For 8 crystals that contain antimony, minimum direct gaps were calculated with PBE using CP2K. The results are given below. Mean atomic masses are derived from the formulas, not from the calculations.

\begin{tabular}{lrrr}
\hline
crystal & structure & minimum direct gap (eV) & mean atomic mass (u) \\
\hline
Al4GaSbAs4 & R3m & 0.175 & 59.9 \\
AgSbTe2 & R3m & 0.651 & 121.2 \\
Rb5AuSb2 & R-3m & 0.816 & 108.5 \\
Al12SbAs9P2 & Pm & 1.361 & 49.2 \\
SbAsO4 & Pnna & 1.715 & 43.4 \\
Ca2TaSbO6 & I4/m & 1.812 & 47.9 \\
NaSbO3 & R-3 & 2.655 & 38.5 \\
KSbO3 & R-3 & 2.721 & 41.8 \\
\hline
\end{tabular}

Of all entries, KSbO3 shows the largest minimum direct gap (2.721 eV) and Al4GaSbAs4 the smallest (0.175 eV). Crystals with a larger minimum direct gap tend to have a lower mean atomic mass. AgSbTe2 and Al4GaSbAs4 do not follow this tendency. AgSbTe2 has the larger minimum direct gap (0.651 eV against 0.175 eV), but its mean atomic mass is higher (121.2 u against 59.9 u). The 4 crystals that contain oxygen have a mean minimum direct gap of 2.226 eV. For the others the mean is 0.751 eV.